Computed net spin moment per atom and formation energy for a set of crystals that contain copper

For 14 crystals that contain copper, the net spin moment per atom and formation energy were calculated with PBEsol, using the unnamed code. The table collects the results. No calculation enters the mean atomic mass, which is fixed by the formula of each crystal.

```
crystal       structure  net moment per atom (μB)  formation energy (eV/atom)  mean atomic mass (u)
Al5FeCu4           C2/m                     0.074                      -0.217                    44
Ni3Cu        Cu3Au type                     0.363                       0.036                    60
Mg5Cu2O7           C2/m                     0.087                      -2.096                    26
Mg3Zn2CuO6         P3m1                     0.044                      -1.870                    30
Sr2CuTeO6          I4/m                     0.100                      -1.872                    46
Mn6AlCuC2        P4/mmm                     1.009                      -0.081                    44
Co3Cu3Sn2           R3m                     0.317                       0.102                    76
Zn4Cd3CuO8           Cm                     0.063                      -1.120                    49
MgZnCdCuO4           Pm                     0.123                      -1.329                    41
GdCu5            P6/mmm                     1.204                      -0.178                    79
CoCuAgMo          F-43m                     0.217                       0.407                    82
CoNi3Cu8Ag4        P3m1                     0.175                       0.181                    73
Cu6SiO8           F-43m                     0.330                      -0.554                    36
Mn2CuIr            C2/m                     0.000                       0.070                    91
```

There is a tendency for the mean atomic mass to be higher in crystals whose formation energy is higher. Cu6SiO8 and Sr2CuTeO6 go against the tendency. With -0.554 eV/atom against -1.872 eV/atom, the formation energy of Cu6SiO8 is higher, while its mean atomic mass, 36 u, is lower than that of Sr2CuTeO6, 46 u. The trend also fails for Mn6AlCuC2 relative to Zn4Cd3CuO8. Although its formation energy is higher (-0.081 eV/atom versus -1.120 eV/atom), Mn6AlCuC2 has a mean atomic mass of 44 u, which is lower than the 49 u of Zn4Cd3CuO8. The highest formation energy belongs to CoCuAgMo (0.407 eV/atom), the lowest formation energy to Mg5Cu2O7 (-2.096 eV/atom). Calculations of this kind do not show whether all of these crystals can be made. Some of them exist only on paper.